Computed defect formation energy and density of states near the Fermi level of some phosphorus vacancies

Using VASP, the defect formation energy and density of states near the Fermi level of 10 phosphorus vacancies were calculated with r2SCAN. The results are set out in the table below.

```
crystal   crystal structure                                                    defect  defect formation energy (eV)  DOS within 0.4 eV of the Fermi level (states/eV per atom)
TaNbAsP                  Cm                 P vacancy (site 1 of 2), cell of 23 atoms                           4.6                                                        0.4
TaNbP2                   Cm                 P vacancy (site 4 of 6), cell of 35 atoms                           4.4                                                        0.3
Nb4AsP3                Pmm2                 P vacancy (site 3 of 3), cell of 31 atoms                           4.4                                                        0.3
CaCuP              P6_3/mmc                               P vacancy, cell of 23 atoms                           4.2                                                        0.3
Ta2WMoP4               Amm2  P vacancy (next to 1 Mo, 4 Ta and 1 W), cell of 23 atoms                           3.9                                                        0.4
WP2                    C2/m                 P vacancy (6-fold site), cell of 35 atoms                           1.7                                                        0.4
Ca2Cu6P5             I4/mmm                 P vacancy (site 3 of 3), cell of 25 atoms                           1.7                                                        0.2
NbPS                   Immm                               P vacancy, cell of 29 atoms                           1.5                                                        0.4
Sc7P3                P6_3mc                               P vacancy, cell of 39 atoms                           0.7                                                        0.9
GaInP2                 R-3m                               P vacancy, cell of 27 atoms                          -0.5                                                        0.3
```

Ordering the crystals by density of states near the Fermi level does not bring any evident order to their defect formation energy. If we separate the 3 crystals that contain tantalum from the rest, we find a mean defect formation energy of 4.3 eV for them and of 2.0 eV for the others. Looking down the column for defect formation energy, we find the highest value for the P vacancy in TaNbAsP (4.6 eV) and the lowest for the P vacancy in GaInP2 (-0.5 eV). Each defect is taken to be neutral, and its energy is calculated for atoms exchanged with the pure elements.